Films with (001) faces: surface energy and mean nearest-neighbour distance

The following table brings together 10 films with (001) faces, with surface energy and mean nearest-neighbour distance for each, as calculated with PET-OMAD-S in the program UPET 0.3.1.

| crystal | crystal structure | film | surface energy (J/m²) | mean nearest-neighbour distance (Å) |
|---|---|---|---|---|
| LaTe(001) | rock salt | 9.6 Å | 0.3 | 3.12 |
| SrCaSi(001) | Pnma | 9.1 Å | 0.6 | 3.00 |
| LiCd(001) | Fd-3m | 11.3 Å | 0.8 | 2.82 |
| CaSi(001) | Cmcm | 7.7 Å | 0.9 | 2.71 |
| ScN(001) | rock salt | 9.0 Å | 1.4 | 2.17 |
| TiN(001) | rock salt | 8.5 Å | 1.4 | 2.04 |
| TiCu2(001) | Cmcm | 10.9 Å | 1.7 | 2.53 |
| ReSi(001) | P2_13 | 7.1 Å | 2.6 | 2.44 |
| FeNiSi2(001) | P2_1 | 8.9 Å | 2.9 | 2.25 |
| V2Cl(001) | C222 | 17.2 Å | 4.0 | 2.35 |

TiN(001) has the smallest mean nearest-neighbour distance in the table (2.04 Å), and LaTe(001) the largest (3.12 Å). In most cases, the crystals with the higher surface energy turn out to be the ones with the smaller mean nearest-neighbour distance. V2Cl(001) and TiN(001) go against the tendency: V2Cl(001) has the higher surface energy of the two (4.0 J/m² against 1.4 J/m²), while its mean nearest-neighbour distance is larger (2.35 Å against 2.04 Å).